## Results for point defects in crystals that contain cobalt: change in volume per atom and distance to the site's neighbours

Below are the calculated change in volume per atom and distance to the site's neighbours of 11 point defects in crystals that contain cobalt. The calculations used PBE as implemented in CP2K 2026.2.

| crystal | crystal structure | defect | change in volume (%) | mean distance to neighbours (Å) |
|---|---|---|---|---|
| AlCo | CsCl type | 25% Ru | 5.077 | 2.509 |
| TaCo2Mo | Cmmm | 25% Pd | 4.637 | 2.717 |
| HfCo2Si2 | I4/mmm | 10% In | 3.599 | 2.467 |
| Co3PdSi4 | R3 | 25% Ga | 3.351 | 2.664 |
| CoNi4Si10 | I4/mmm | 10% As | 3.075 | 2.637 |
| Co2NiS4 | spinel | Pt-doped, cell of 28 atoms | 2.323 | 2.377 |
| CoP3 | Im-3 | Ir-doped, cell of 32 atoms | 1.952 | 2.330 |
| Ti4Co7Ge6 | Im-3m | Cu-doped, cell of 34 atoms | 1.297 | 2.454 |
| Al3CoNiRu | P3m1 | 25% Pd | 0.786 | 2.574 |
| Al3Co | Cu3Au type | 11.1% Ni | 0.351 | 2.699 |
| Al2CoPt | P4/mmm | 25% Pd | -0.135 | 2.791 |

In this table, change in volume per atom and distance to the site's neighbours show no clear relation to each other. In distance to the site's neighbours, the table spans from Ir-doped CoP3, at 2.330 Å, up to Al2CoPt with 25% Pd, at 2.791 Å.